Exercise on crystals that contain titanium: c-axis phonon-limited resistivity at 300 K and Debye temperature

Using the unnamed code at the PBEsol level, we computed the c-axis phonon-limited resistivity at 300 K and Debye temperature of 7 crystals that contain titanium. The table collects these results.

```json
[
  {"crystal": "Ti3Rh2Mo (P4/mmm)", "c-axis phonon-limited resistivity at 300 K (μΩ cm)": 41.85, "elastic Debye temperature (K)": 362.26},
  {"crystal": "ZrTiC2 (P4/nmm)", "c-axis phonon-limited resistivity at 300 K (μΩ cm)": 20.25, "elastic Debye temperature (K)": 790.12},
  {"crystal": "TiCoAg2 (P4mm)", "c-axis phonon-limited resistivity at 300 K (μΩ cm)": 42.95, "elastic Debye temperature (K)": 280.78},
  {"crystal": "ZrHf2TiN4 (I-4m2)", "c-axis phonon-limited resistivity at 300 K (μΩ cm)": 22.08, "elastic Debye temperature (K)": 601.45},
  {"crystal": "Zr2TiN3 (P-3m1)", "c-axis phonon-limited resistivity at 300 K (μΩ cm)": 15.09, "elastic Debye temperature (K)": 736.16},
  {"crystal": "MgZr2Ti (P4/mmm)", "c-axis phonon-limited resistivity at 300 K (μΩ cm)": 54.66, "elastic Debye temperature (K)": 325.92},
  {"crystal": "Ti2AlMo (P4/mmm)", "c-axis phonon-limited resistivity at 300 K (μΩ cm)": 39.14, "elastic Debye temperature (K)": 435.31}
]
```

Crystals with a higher c-axis phonon-limited resistivity at 300 K mostly have a lower Debye temperature, although this is a tendency rather than a strict rule. ZrTiC2 and Zr2TiN3 go against this. The c-axis phonon-limited resistivity at 300 K is higher for ZrTiC2 (20.25 μΩ cm) than for Zr2TiN3 (15.09 μΩ cm), whereas the Debye temperature of ZrTiC2, 790.12 K, is higher than that of Zr2TiN3, 736.16 K. Averaged over the 4 crystals that contain zirconium, the c-axis phonon-limited resistivity at 300 K is 28.02 μΩ cm. For the remaining crystals the average is 41.31 μΩ cm.